Calculated electron affinity and ionisation energy of sheets that contain tellurium

The following table gives the electron affinity and ionisation energy of 19 sheets that contain tellurium, as calculated with LDA in GPAW. The crystal structures had been relaxed beforehand with r2SCAN+D3(BJ).

\begin{tabular}{lrrr}
\hline
crystal & form & electron affinity (eV) & ionisation energy (eV) \\
\hline
CdMoTeO6 & 2 layers & 5.3 & 8.14 \\
Bi2TeSe2 & parallel, Se over Se & 5.1 & 5.92 \\
BiSbTeSe2 & 2 layers & 5.1 & 5.64 \\
Ga4TeSe3 & 2 layers & 4.5 & 5.64 \\
Bi3SbTe3Se3 & single layer & 4.7 & 5.49 \\
HgPbTe2 & parallel, Te over Hg & 5.0 & 5.40 \\
Sb2TeSe2 & parallel, Se over Te & 4.8 & 5.28 \\
CrSiTe3 & single layer & 4.6 & 5.21 \\
Hf2TeSe2S & single layer & 5.1 & 5.20 \\
AlTe & 2 layers & 3.5 & 5.19 \\
MoTeSe & 2 layers & 4.2 & 5.19 \\
WMoTe4 & single layer & 4.0 & 5.09 \\
BiSbTe2Se & 2 layers & 4.6 & 5.07 \\
GaTe & 3 layers & 4.4 & 5.00 \\
Sb4Te5Se & single layer & 4.4 & 4.97 \\
Al2GaTe3 & 2 layers & 3.4 & 4.94 \\
BiSb5Te9 & 2 layers & 4.4 & 4.89 \\
W2TeS3 & 2 layers & 3.7 & 4.52 \\
WTeSe & 4 layers & 3.7 & 4.39 \\
\hline
\end{tabular}

The ionisation energy ranged from 4.39 eV for WTeSe to 8.14 eV for CdMoTeO6. Crystals with a higher ionisation energy generally also had a larger electron affinity. This did not hold for AlTe and BiSb5Te9. The ionisation energy of AlTe, 5.19 eV, exceeded that of BiSb5Te9, 4.89 eV, but the electron affinity of AlTe was smaller, at 3.5 eV against 4.4 eV.